Point defects in crystals that contain molybdenum, computed outward shift of the neighbours, density of states near the Fermi level, maximum shift of a host atom and defect formation energy

The table holds calculated outward shift of the neighbours, density of states near the Fermi level, maximum shift of a host atom and defect formation energy of 11 point defects in crystals that contain molybdenum. Method: PBEsol. Program: unnamed code.

| crystal | crystal structure | defect | mean outward shift of neighbours (Å) | DOS within 0.4 eV of the Fermi level (states/eV per atom) | max. shift of a host atom (Å) | defect formation energy (eV) |
|---|---|---|---|---|---|---|
| TiMoSi2C4 | P3m1 | C-on-Si antisite (site 2 of 2), cell of 32 atoms | -0.23 | 0.37 | 0.288 | 4.0 |
| W2MoSi4Ge2 | Fmm2 | Ge vacancy, cell of 26 atoms | -0.04 | 0.37 | 0.225 | 1.9 |
| WMoN2 | Pmm2 | N vacancy (next to 2 Mo and 4 W), cell of 31 atoms | -0.02 | 0.47 | 0.035 | 0.4 |
| WMo3 | P4/mmm | Mo-on-W antisite, cell of 32 atoms | 0.00 | 0.60 | 0.003 | 0.0 |
| WMo4C5 | Amm2 | W-on-Mo antisite (site 1 of 2), cell of 30 atoms | 0.00 | 0.20 | 0.004 | 0.0 |
| TaWMoS6 | – | S vacancy (next to 1 Ta and 2 W), sheet, cell of 26 atoms | 0.00 | 0.43 | 0.070 | 3.2 |
| WMo | C2/m | W-on-Mo antisite (next to 4 Mo and 4 W), cell of 24 atoms | 0.00 | 0.56 | 0.003 | 0.0 |
| Al2WMo5 | P-4m2 | Mo-on-Al antisite, cell of 32 atoms | 0.01 | 0.52 | 0.020 | 1.8 |
| CrMo3C2N2 | P-6m2 | C vacancy, cell of 31 atoms | 0.04 | 0.46 | 0.068 | 1.7 |
| ZrMo2 | I4_1/amd | Zr-on-Mo antisite, −0.8% biaxial strain in the (001) plane, cell of 24 atoms | 0.05 | 0.69 | 0.055 | 0.5 |
| WMoSi4C6 | P3m1 | C vacancy (site 2 of 6), cell of 47 atoms | 0.20 | 0.34 | 0.627 | 1.8 |

- Where the maximum shift of a host atom is larger, the defect formation energy is mostly higher too.
- The C vacancy in WMoSi4C6 does not follow this. Its maximum shift of a host atom is larger than that of the S vacancy in TaWMoS6, 0.627 Å against 0.070 Å. Yet its defect formation energy is lower: 1.8 eV against 3.2 eV.
- Of the crystals in the table, 3 contain silicon. Mean defect formation energy of this group: 2.6 eV. Mean defect formation energy of the others: 1.0 eV.

The defects are neutral. Their energies are for atoms exchanged with the pure elements.